# Density and mean nearest-neighbour distance across crystals of space group C2

For 15 crystals of space group C2, the density and mean nearest-neighbour distance were computed at the MACE-MPA-0 level with MACE 0.3.16. The table gives the results. The mean atomic mass is not a result of the calculations. It follows directly from the formula.

| crystal | mean atomic mass (u) | density (g/cm³) | mean nearest-neighbour distance (Å) |
|---|---|---|---|
| LiAlAs2O7 | 26.9 | 3.924 | 1.753 |
| Al2B4P3N3 | 19.3 | 3.028 | 1.755 |
| MgZn2CdSi2O8 | 32.3 | 4.288 | 1.763 |
| ZrWO5 | 50.7 | 5.596 | 1.926 |
| MgV2ZnF10 | 27.3 | 3.453 | 1.959 |
| Mg3Zn5O8 | 33.0 | 4.256 | 1.968 |
| SrCaZr2Nb4O16 | 39.1 | 5.156 | 1.976 |
| LuTaO4 | 70.0 | 9.109 | 1.979 |
| Si3Pb2C5 | 55.9 | 6.824 | 1.988 |
| ZrHfTi4N6 | 45.4 | 7.206 | 2.140 |
| SrAg4SnO4 | 70.2 | 6.285 | 2.149 |
| AlGaCu2Se2S2 | 55.7 | 4.479 | 2.342 |
| Ta2NbSi3Ge3 | 84.1 | 9.138 | 2.642 |
| Al2Ga3Sb5 | 87.2 | 4.854 | 2.682 |
| LiSbTe2 | 96.0 | 5.519 | 2.978 |

As the mean nearest-neighbour distance grows, the mean atomic mass tends to grow with it, though not in every case. Compare Mg3Zn5O8 and ZrWO5: the mean nearest-neighbour distance is 1.968 Å for Mg3Zn5O8 and 1.926 Å for ZrWO5, while the mean atomic mass is 33.0 u and 50.7 u. Against the tendency, the mean atomic mass of Mg3Zn5O8 is lower. ZrHfTi4N6 and LuTaO4 do not follow the tendency either. ZrHfTi4N6 reaches the larger mean nearest-neighbour distance of the two (2.140 Å against 1.979 Å), yet its mean atomic mass (45.4 u) is lower than that of LuTaO4 (70.0 u). For MgV2ZnF10 the mean nearest-neighbour distance is 1.959 Å and the mean atomic mass 27.3 u. For LuTaO4 the values are 1.979 Å and 70.0 u, close in the first and clearly different in the second. The mean nearest-neighbour distance spans from 1.753 Å for LiAlAs2O7 to 2.978 Å for LiSbTe2.